The maximum atomic spin moment and change in volume per atom of point defects in crystals that contain oxygen

In the table that follows, 11 point defects in crystals that contain oxygen are listed together with their maximum atomic spin moment and change in volume per atom, as calculated with HISS in the unnamed code.

| crystal | crystal structure | defect | max. spin moment of an atom (μB) | change in volume (%) |
|---|---|---|---|---|
| Na3InP2O8 | C2/m | N-doped, cell of 42 atoms | 0.591 | 0.79 |
| HfO2 | P4_2/nmc | 25% Co | 3.344 | −1.58 |
| HfSiO4 | I4_1/amd | 12.5% V | 0.950 | −1.59 |
| SrHfO3 | I4/mcm | Sc-doped, cell of 30 atoms | 0.751 | −1.58 |
| ZrO2 | P2_1/c | 12.5% Ru | 1.335 | −1.04 |
| YAlO3 | Pnma | 4.17% P | 0.404 | 4.46 |
| Ta2O5 | C2/c | 25% Ir | 1.032 | −1.83 |
| Ba2LaRuO6 | P-1 | F-doped, cell of 40 atoms | 1.972 | 0.59 |
| In2Si2O7 | C2/m | Hg-doped, cell of 33 atoms | 0.313 | 1.01 |
| CdSiSnO5 | C2/c | Al-doped, cell of 32 atoms | 0.432 | 1.21 |
| BiFeO3 | R3c | Cr-doped, cell of 40 atoms | 4.148 | −3.25 |

At one end of the range lies YAlO3 with 4.17% P, with a change in volume per atom of 4.46 %, and at the other end lies Cr-doped BiFeO3, with a change in volume per atom of −3.25 %. Crystals with a larger maximum atomic spin moment tend to have a smaller change in volume per atom. The tendency does not hold for F-doped Ba2LaRuO6 and HfSiO4 with 12.5% V. Here F-doped Ba2LaRuO6 has the larger maximum atomic spin moment (1.972 μB, against 0.950 μB for HfSiO4 with 12.5% V), but its change in volume per atom, 0.59 %, is larger than the −1.59 % found for HfSiO4 with 12.5% V. Averaged over the 3 crystals that contain hafnium, the change in volume per atom amounts to −1.58 %. For the rest of the table the corresponding mean is 0.24 %.